**Change in volume per atom, distance to the site's neighbours and substitution energy for a set of bismuth-doped crystals**

Below, 17 bismuth-doped crystals are listed together with their change in volume per atom, distance to the site's neighbours and substitution energy. All values were computed in VASP with PBEsol.

```
crystal,crystal structure,defect,change in volume (%),mean distance to neighbours (Å),substitution energy (eV)
Sc5Pb3,P6_3/mcm,"Bi-doped, cell of 32 atoms",0.0,3.17,-0.397
Na3Sb,Cmcm,"Bi-doped, −1.2% biaxial strain in the (11-20) plane, cell of 32 atoms",0.3,3.29,0.211
CaLiSb,P4/nmm,"Bi-doped, +1% biaxial strain in the (001) plane, cell of 24 atoms",0.5,3.09,0.354
Sb,R-3m,"Bi-doped, cell of 32 atoms",0.6,3.15,0.040
PtTeSe,Cm,"Bi-doped, cell of 27 atoms",1.0,2.75,0.148
ZnSnO3,R-3,"Bi-doped, cell of 40 atoms",1.6,2.24,2.632
Si,diamond,"Bi-doped, cell of 32 atoms",2.0,2.64,1.483
SrSc2O4,Cmcm,"Bi-doped, cell of 42 atoms",2.6,2.33,6.515
Si2GeSn,P-4m2,"Bi-doped, cell of 32 atoms",2.7,2.71,1.236
Zn6Be2TeSeS6,Pm,"Bi-doped, cell of 32 atoms",2.9,2.57,3.506
Zr3HfO8,Pmm2,"Bi-doped, cell of 24 atoms",3.1,2.20,8.094
ZrSiO4,I4_1/amd,"Bi-doped, cell of 48 atoms",3.7,2.04,8.999
SrSi2,P4_332,"Bi-doped, cell of 24 atoms",4.4,2.75,0.823
CoNiSi,half-Heusler,"Bi-doped, cell of 24 atoms",4.4,2.46,1.979
Si2GeN4,Imma,"Bi-doped, cell of 28 atoms",5.5,2.18,6.138
Si3N4,I-43d,"Bi-doped, cell of 28 atoms",6.2,2.17,6.862
RuTe2,Pa-3,"Bi-doped, cell of 24 atoms",6.3,2.97,2.628
```

Bi-doped ZrSiO4 and Bi-doped Sc5Pb3 mark the two ends of the substitution energy range, at 8.999 eV and -0.397 eV respectively. Substitution energy and distance to the site's neighbours are negatively correlated in this set: crystals whose substitution energy is higher mostly have a smaller distance to the site's neighbours. Bi-doped RuTe2 and Bi-doped Si2GeSn run counter to this tendency. With 2.628 eV, Bi-doped RuTe2 has a higher substitution energy than Bi-doped Si2GeSn with 1.236 eV, but a larger distance to the site's neighbours: 2.97 Å compared with 2.71 Å. Bi-doped Na3Sb and Bi-doped Sb form another such case. With 0.211 eV, Bi-doped Na3Sb has a higher substitution energy than Bi-doped Sb with 0.040 eV, but its distance to the site's neighbours is larger, at 3.29 Å against 3.15 Å. The mean substitution energy is 6.560 eV for the 4 crystals that contain oxygen and 1.924 eV for all other crystals in the table. Although the substitution energy of Bi-doped ZnSnO3, 2.632 eV, is almost equal to that of Bi-doped RuTe2, 2.628 eV, their distances to the site's neighbours differ clearly, at 2.24 Å and 2.97 Å. Defect energies are for neutral defects, with atoms exchanged with the pure elements.